For 9 crystals of space group Amm2 that contain oxygen, I calculated the minimum optical phonon frequency, mean nearest-neighbour distance, maximum zone-centre phonon frequency without LO shift and Poisson's ratio with CHGNet 0.3.0 in the chgnet package, and the results are in the table below.

\begin{tabular}{lrrrr}
\hline
crystal & min. optical phonon at Γ (cm⁻¹) & mean nearest-neighbour distance (Å) & max. phonon at Γ, no LO shift (cm⁻¹) & Poisson's ratio \\
\hline
Mg2CrSO8 & 109.98 & 1.654 & 1033.03 & 0.2381 \\
Mg2CrSeO8 & 100.71 & 1.734 & 848.43 & 0.2784 \\
Ba2NbFeO6 & 73.20 & 2.163 & 647.76 & 0.2976 \\
NaHf2FeO6 & 81.00 & 2.016 & 830.73 & 0.3332 \\
LaLu2AlO6 & 71.98 & 2.108 & 614.57 & 0.3396 \\
LiTiWO5 & 46.94 & 1.895 & 680.44 & 0.3484 \\
LaLu2FeO6 & 65.11 & 2.139 & 563.41 & 0.3623 \\
RuWO5 & 69.28 & 1.906 & 737.09 & 0.3644 \\
TaWO5 & 39.01 & 1.933 & 787.76 & 0.3665 \\
\hline
\end{tabular}

There is a tendency for a higher Poisson's ratio to come with a lower minimum optical phonon frequency. Compare RuWO5 with LiTiWO5. The Poisson's ratio of RuWO5 is higher (0.3644 against 0.3484), and still its minimum optical phonon frequency of 69.28 cm⁻¹ is higher than that of LiTiWO5, which is 46.94 cm⁻¹. Taking the 3 crystals that contain tungsten, the mean Poisson's ratio is 0.3598, against 0.3082 for the rest. For RuWO5 and TaWO5, a similar Poisson's ratio (0.3644, 0.3665) goes with a clearly different minimum optical phonon frequency (69.28 cm⁻¹, 39.01 cm⁻¹). TaWO5 has the highest Poisson's ratio in the table, at 0.3665, and Mg2CrSO8 the lowest, at 0.2381.